# Results for crystals of two elements: densities of states near the Fermi level

This table holds calculated values of the densities of states near the Fermi level for 20 crystals of two elements, obtained with LAK in VASP. A relaxation with PBE provides the crystal structures used here. We take the mean atomic mass directly from the formula rather than from the calculations.

```
crystal           mean atomic mass (u)  DOS within 0.2 eV of the Fermi level (states/eV per atom)
MgO2 (rutile)                    18.77                                                      1.533
MgAu (NiAs type)                110.64                                                      0.284
AsP4 (I4/mmm)                    39.76                                                      0.332
CoAs2 (Pnnm)                     69.59                                                      0.261
CuSn2 (I4/mmm)                  100.32                                                      0.389
ZnAu (NiAs type)                131.18                                                      0.239
NbMo4 (Fmmm)                     95.34                                                      0.484
AgAu (CsCl type)                152.42                                                      0.249
AgSn2 (P6/mmm)                  115.10                                                      0.382
Ta3Al5 (Pmmm)                    84.72                                                      0.429
GeSe2 (rutile)                   76.86                                                      0.289
Ni2Si3 (P-3m1)                   40.33                                                      0.440
AgW (Cmmm)                      145.86                                                      0.637
InSb (Pmmn)                     118.29                                                      0.370
InAg2 (P6_3/mmc)                110.19                                                      0.235
AlCu (R-3m)                      45.26                                                      0.324
Pt4Ge3 (C2/m)                   142.60                                                      0.375
Si3C (P3m1)                      24.07                                                      0.149
WN (I4/mmm)                      98.92                                                      0.373
NiAg7 (Cmmm)                    101.72                                                      0.343
```

The table shows no clear relation between the mean atomic mass and the density of states near the Fermi level. The density of states near the Fermi level is highest for MgO2, at 1.533 states/eV per atom, and lowest for Si3C, at 0.149 states/eV per atom.